# Work function and mean nearest-neighbour distance of sheets that contain tellurium

The work function and mean nearest-neighbour distance of 15 sheets that contain tellurium were computed at the PBE level with GPAW. The table below collects the results.

| crystal | work function (eV) | mean nearest-neighbour distance (Å) |
|---|---|---|
| HfTaTeSeS2 | 4.774 | 2.58 |
| TaIrTe4 | 4.391 | 2.71 |
| TaNbTe2Se2 | 5.212 | 2.67 |
| Hf4Te3SeS4 | 4.992 | 2.65 |
| FeTe | 4.274 | 2.57 |
| Hf2Te3Se | 4.766 | 2.79 |
| TiTeS | 5.074 | 2.54 |
| MoGeTe3 | 4.907 | 2.63 |
| PtWTe4 | 4.179 | 2.73 |
| Cd2TeSe | 4.707 | 2.83 |
| FeAsTe3 | 4.714 | 2.56 |
| HfTaTe2S2 | 4.582 | 2.61 |
| Sn4Te4Se3S | 5.211 | 2.78 |
| Hf6Ta2TeSe14S | 4.947 | 2.63 |
| TaNbPdTe6 | 4.678 | 2.73 |

Of all entries, the work function of TaNbTe2Se2 was largest (5.212 eV), and that of PtWTe4 was smallest (4.179 eV). No clear relation between mean nearest-neighbour distance and work function was seen in this table.